## Computed c-axis thermal expansion coefficient at 300 K and entropy at 298 K of crystals of three elements

15 crystals of three elements, each with its c-axis thermal expansion coefficient at 300 K and entropy at 298 K. The numbers come from my PET-OMAD-S calculations in UPET.

```
crystal            c-axis thermal expansion coefficient at 300 K (×10⁻⁶/K)  entropy at 298 K (J/(K·mol of atoms))
NaLi5Sb2 (P3m1)                                                       27.6                                   30.0
K4CdP2 (R-3m)                                                         27.3                                   43.2
NaInS2 (R-3m)                                                         25.7                                   32.4
NaSrP (P-62m)                                                         24.8                                   34.6
CsBiS2 (R-3m)                                                         22.2                                   42.9
Mg2SnS3 (P-3m1)                                                       17.6                                   31.3
NiCuSb2 (P-3m1)                                                       14.2                                   38.1
NaSbN2 (R-3m)                                                         13.9                                   19.2
In2SbP (P3m1)                                                          6.3                                   39.2
TaV2N3 (R32)                                                           6.1                                   13.8
GaAlAs2 (R3m)                                                          5.1                                   30.7
Al3As2P (P3m1)                                                         2.4                                   26.2
AlIn2N3 (P3m1)                                                         1.5                                   19.2
AlCuO2 (P6_3/mmc)                                                     -1.3                                   17.2
ZrBeSi (P6_3/mmc)                                                     -2.9                                   18.5
```

The c-axis thermal expansion coefficient at 300 K and the entropy at 298 K tend to rise together in this table. One exception: NaLi5Sb2 has a larger c-axis thermal expansion coefficient at 300 K than In2SbP, 27.6 ×10⁻⁶/K against 6.3 ×10⁻⁶/K, but its entropy at 298 K is lower, 30.0 J/(K·mol of atoms) against 39.2 J/(K·mol of atoms). A further case is NaSbN2 and GaAlAs2. NaSbN2 has a larger c-axis thermal expansion coefficient at 300 K than GaAlAs2 (13.9 ×10⁻⁶/K vs. 5.1 ×10⁻⁶/K), while its entropy at 298 K is lower (19.2 J/(K·mol of atoms) vs. 30.7 J/(K·mol of atoms)). The entropy at 298 K ranges from 13.8 J/(K·mol of atoms) for TaV2N3 to 43.2 J/(K·mol of atoms) for K4CdP2.